The 19 films that contain nitrogen in the following table are characterised by their ionisation energy and mean nearest-neighbour distance, each value being the result of a calculation with r2SCAN in the unnamed plane-wave code.

```
crystal           crystal structure                     film  ionisation energy (eV)  mean nearest-neighbour distance (Å)
Sr10Br2N5F3(001)                  –  13 Å, Br at the surface                    3.91                                 2.58
In5AsP3N(010)                  Imm2                    8.2 Å                    5.10                                 2.42
YSc2In2N5(010)                 Imm2                    9.2 Å                    4.03                                 2.26
ScInN2(11-20)                  R-3m                   14.8 Å                    4.30                                 2.20
ScN(001)                  rock salt                   11.3 Å                    3.67                                 2.20
Sc3In2N5(100)                  C2/m                   18.4 Å                    5.18                                 2.20
Sc3GaIn2N6(100)                C2/m                    4.8 Å                    4.01                                 2.12
MgZn2N2(11-20)                P-3m1                    8.3 Å                    4.82                                 2.04
Sc3Al2N5(100)                  C2/m                   10.4 Å                    4.60                                 2.03
TaZn2N3(100)                 Cmc2_1                    4.9 Å                    5.58                                 1.92
GaN(110)                zinc blende                   11.1 Å                    5.92                                 1.91
AlGa4InN6(010)                   Cm                    9.8 Å                    6.22                                 1.90
CsCN(010)                      Amm2                   14.4 Å                    6.00                                 1.87
ZnGeN2(11-20)                   R3m                    8.1 Å                    5.55                                 1.84
CaPdBN(100)                  P4/nmm                   13.1 Å                    3.25                                 1.83
Ge3N4(0001)                  P6_3/m                    6.2 Å                    6.44                                 1.78
LiSiNO(100)                  Pca2_1                    5.2 Å                    6.05                                 1.68
Si2CN4(010)                  P2_1/m                    4.1 Å                    5.72                                 1.51
BN(10-10)                  wurtzite                   11.0 Å                    6.63                                 1.51
```

The ionisation energy and the mean nearest-neighbour distance tend to run in opposite directions: where the ionisation energy is higher, the mean nearest-neighbour distance is mostly smaller. A departure from this tendency is seen for Sc3In2N5(100) and CaPdBN(100). Of the two, Sc3In2N5(100) has the higher ionisation energy, 5.18 eV compared with 3.25 eV, whereas its mean nearest-neighbour distance, 2.20 Å, is larger than the 1.83 Å of CaPdBN(100).

The tendency is broken as well by In5AsP3N(010) and Sc3GaIn2N6(100). Of the two, In5AsP3N(010) has the higher ionisation energy (5.10 eV against 4.01 eV), whereas its mean nearest-neighbour distance is larger: 2.42 Å for In5AsP3N(010) and 2.12 Å for Sc3GaIn2N6(100). Averaged over the 6 crystals that contain scandium, the ionisation energy comes to 4.30 eV, compared with 5.48 eV for the remainder.